We ran EAM calculations in LAMMPS 22 Jul 2025 for 9 crystals of space group Imma, and the table shows the resulting mean nearest-neighbour distance and density. Unlike the other columns, the mean atomic mass is worked out from the formula alone.

\begin{tabular}{lrrr}
\hline
crystal & mean nearest-neighbour distance (Å) & density (g/cm³) & mean atomic mass (u) \\
\hline
TaW & 2.7647 & 18.0 & 182 \\
ZrTaW & 2.8872 & 12.9 & 152 \\
PdPt & 2.7481 & 17.0 & 151 \\
ZrWMo & 2.8414 & 11.2 & 124 \\
TaCoCu & 2.5377 & 12.8 & 101 \\
NiPd & 2.6347 & 10.4 & 83 \\
ZrAlAg & 2.8225 & 6.7 & 75 \\
TiMo & 2.7574 & 7.2 & 72 \\
MgAl & 3.0016 & 2.2 & 26 \\
\hline
\end{tabular}

There is a general trend in the table for the mean atomic mass to be higher where the density is higher. The trend does not hold for PdPt and ZrTaW. PdPt has a higher density than ZrTaW (17.0 g/cm³ and 12.9 g/cm³). Its mean atomic mass of 151 u is still lower than the 152 u of ZrTaW. Why is ZrTaW less dense than PdPt despite its heavier atoms? Each atom occupies more space (19.557 Å³ against 14.736 Å³), and that outweighs the extra mass. The 3 crystals that contain tantalum have a mean density of 14.6 g/cm³. The others average 9.1 g/cm³.